We calculated the maximum zone-centre phonon frequency without LO shift, minimum optical phonon frequency and density of states near the Fermi level of 8 crystals of space group Cmcm using PBEsol as implemented in VASP 6.6.1. The table below collects the values.

```json
[
  {"crystal": "CaGe", "max. phonon at Γ, no LO shift (cm⁻¹)": 223.3, "min. optical phonon at Γ (cm⁻¹)": 93.2, "DOS within 0.2 eV of the Fermi level (states/eV per atom)": 0.4},
  {"crystal": "Al2Ni", "max. phonon at Γ, no LO shift (cm⁻¹)": 419.4, "min. optical phonon at Γ (cm⁻¹)": 115.3, "DOS within 0.2 eV of the Fermi level (states/eV per atom)": 0.4},
  {"crystal": "BaPb", "max. phonon at Γ, no LO shift (cm⁻¹)": 103.2, "min. optical phonon at Γ (cm⁻¹)": 41.0, "DOS within 0.2 eV of the Fermi level (states/eV per atom)": 0.4},
  {"crystal": "TiTa2", "max. phonon at Γ, no LO shift (cm⁻¹)": 216.5, "min. optical phonon at Γ (cm⁻¹)": 44.2, "DOS within 0.2 eV of the Fermi level (states/eV per atom)": 1.7},
  {"crystal": "Ti3Ru", "max. phonon at Γ, no LO shift (cm⁻¹)": 308.8, "min. optical phonon at Γ (cm⁻¹)": 123.4, "DOS within 0.2 eV of the Fermi level (states/eV per atom)": 1.0},
  {"crystal": "ThAu", "max. phonon at Γ, no LO shift (cm⁻¹)": 133.6, "min. optical phonon at Γ (cm⁻¹)": 58.6, "DOS within 0.2 eV of the Fermi level (states/eV per atom)": 1.1},
  {"crystal": "NbSi", "max. phonon at Γ, no LO shift (cm⁻¹)": 461.3, "min. optical phonon at Γ (cm⁻¹)": 184.8, "DOS within 0.2 eV of the Fermi level (states/eV per atom)": 0.6},
  {"crystal": "CaGa", "max. phonon at Γ, no LO shift (cm⁻¹)": 217.3, "min. optical phonon at Γ (cm⁻¹)": 110.2, "DOS within 0.2 eV of the Fermi level (states/eV per atom)": 0.5}
]
```

Similar maximum zone-centre phonon frequencies without LO shift did not mean similar densities of states near the Fermi level: TiTa2 and CaGa had 216.5 cm⁻¹ and 217.3 cm⁻¹, but 1.7 states/eV per atom and 0.5 states/eV per atom. Across these crystals, the maximum zone-centre phonon frequency without LO shift and the density of states near the Fermi level appeared to vary independently.